Listed below are 7 crystals of space group R-3 together with their elastic constant C44, lattice parameter c and formation energy. These values were obtained from calculations with HSE06 performed in the unnamed code.

| crystal | C44 (GPa) | c (Å) | formation energy (eV/atom) |
|---|---|---|---|
| MgHfF6 | 62 | 13.82 | -3.895 |
| CoPtH6 | 27 | 10.98 | 0.085 |
| Ca2ScBiO6 | 75 | 14.05 | -2.468 |
| CoPtBr6 | 21 | 17.19 | -0.544 |
| CoPtCl6 | 26 | 16.22 | -0.727 |
| CaPbO3 | 50 | 15.39 | -1.753 |
| CoPtF6 | 42 | 13.63 | -1.901 |

- Crystals with a higher elastic constant C44 generally had a lower formation energy.
- This did not hold for CoPtH6 and CoPtBr6. The elastic constant C44 of CoPtH6, 27 GPa, exceeded that of CoPtBr6, 21 GPa, but the formation energy of CoPtH6 was higher, at 0.085 eV/atom against -0.544 eV/atom.
- Among these crystals, CoPtBr6 had the lowest elastic constant C44 (21 GPa) and Ca2ScBiO6 the highest (75 GPa).